**Crystals that contain manganese: maximum atomic spin moment and band gap**

The table below gives the calculated maximum atomic spin moment and band gap of 13 crystals that contain manganese, obtained with HSE06 in VASP. The geometries used here come from an earlier relaxation with PBEsol. Unlike the other columns, the mean atomic mass comes straight from the formula rather than from the calculations.

```
crystal     structure  mean atomic mass (u)  max. spin moment of an atom (μB)  band gap (eV)
K2MnF4         I4/mmm                  29.9                               4.6           4.83
KNaMnF4          I4mm                  27.6                               4.6           3.50
MnWO4            P2/c                  50.5                               4.5           2.11
MnZn3Te3Se       Amm2                  89.1                               4.5           1.92
MgMn3Te4        P-43m                  87.4                               4.5           1.82
Nb2MnO6      P4_2/mnm                  37.4                               4.5           1.82
MnSbSe2I         C2/m                  92.3                               4.5           1.49
LiMnS2           C2/m                  31.5                               3.7           0.00
MnSe2            Pa-3                  71.0                               1.2           0.00
Mn2S3            R-3c                  41.2                               3.5           0.00
MnGe            P2_13                  63.8                               3.1           0.00
Mn3SnN          Pm-3m                  59.5                               3.3           0.00
Mn2Se3           R-3c                  69.4                               3.8           0.00
```

On the whole, the maximum atomic spin moment is larger where the band gap is larger.